## Calculated bulk modulus, minimum direct gap and transverse speed of sound of elemental crystals

The following table gathers calculated values of the bulk modulus, minimum direct gap and transverse speed of sound for 11 elemental crystals. All of them come from r2SCAN calculations carried out in VASP.

<table>
<tr><th>crystal</th><th>bulk modulus (GPa)</th><th>minimum direct gap (eV)</th><th>transverse speed of sound (km/s)</th></tr>
<tr><td>Te (R-3)</td><td>12</td><td>0.92</td><td>1.340</td></tr>
<tr><td>Te (P3_221)</td><td>16</td><td>0.52</td><td>1.398</td></tr>
<tr><td>Te (P3_121)</td><td>16</td><td>0.52</td><td>1.392</td></tr>
<tr><td>Ge (P4_2/mnm)</td><td>59</td><td>1.20</td><td>2.867</td></tr>
<tr><td>Si (Cmcm)</td><td>85</td><td>0.78</td><td>4.953</td></tr>
<tr><td>Si (I4/mmm)</td><td>89</td><td>0.60</td><td>4.828</td></tr>
<tr><td>Si (diamond)</td><td>98</td><td>2.76</td><td>5.471</td></tr>
<tr><td>C (R-3)</td><td>377</td><td>4.98</td><td>11.867</td></tr>
<tr><td>C (Ia-3)</td><td>400</td><td>2.68</td><td>12.250</td></tr>
<tr><td>C (P4_32_12)</td><td>412</td><td>5.88</td><td>11.978</td></tr>
<tr><td>C (diamond)</td><td>456</td><td>5.85</td><td>12.468</td></tr>
</table>

If we separate out the 4 crystals that contain carbon, their mean minimum direct gap comes to 4.85 eV, while the rest average 1.04 eV. As a rule, crystals with a larger minimum direct gap also tend to have a higher bulk modulus, though the tendency is not strict. A counterexample is provided by Te (R-3) and Si (I4/mmm). With a minimum direct gap of 0.92 eV, Te (R-3) lies above Si (I4/mmm) at 0.60 eV, but its bulk modulus, at 12 GPa, is lower than the 89 GPa found for Si (I4/mmm).